Crystals of space group P-3m1 that contain nitrogen: basal-plane Drude plasma energy, phonon-limited resistivity at 300 K and lattice parameter a

I calculated the basal-plane Drude plasma energy, phonon-limited resistivity at 300 K and lattice parameter a for 6 crystals of space group P-3m1 that contain nitrogen with r2SCAN, using the unnamed plane-wave code, and put the results in the table below.

```
crystal  basal-plane Drude plasma energy (eV)  resistivity from phonons at 300 K (μΩ cm)  a (Å)
Zr3CN2                                   7.21                                      15.64  3.276
Hf3CN2                                   7.63                                      14.13  3.232
Sc2ZrN3                                  5.47                                      18.39  3.200
Sc2HfN3                                  5.71                                      13.32  3.185
Sc2TiN3                                  4.96                                      24.06  3.103
Ti3CN2                                   6.57                                      17.25  3.015
```

The basal-plane Drude plasma energy ranges from 4.96 eV for Sc2TiN3 up to 7.63 eV for Hf3CN2. Broadly, the crystals with a higher phonon-limited resistivity at 300 K are the ones with a lower basal-plane Drude plasma energy, though there are exceptions. It doesn't hold for Zr3CN2 and Sc2HfN3. With 15.64 μΩ cm against 13.32 μΩ cm, Zr3CN2 has the higher phonon-limited resistivity at 300 K of the two, yet its basal-plane Drude plasma energy (7.21 eV) is higher than that of Sc2HfN3 (5.71 eV). For Sc2TiN3 4.96 eV, Sc2ZrN3 5.47 eV, Sc2HfN3 5.71 eV, where only one element is replaced by the next one down its group, the basal-plane Drude plasma energy increases steadily.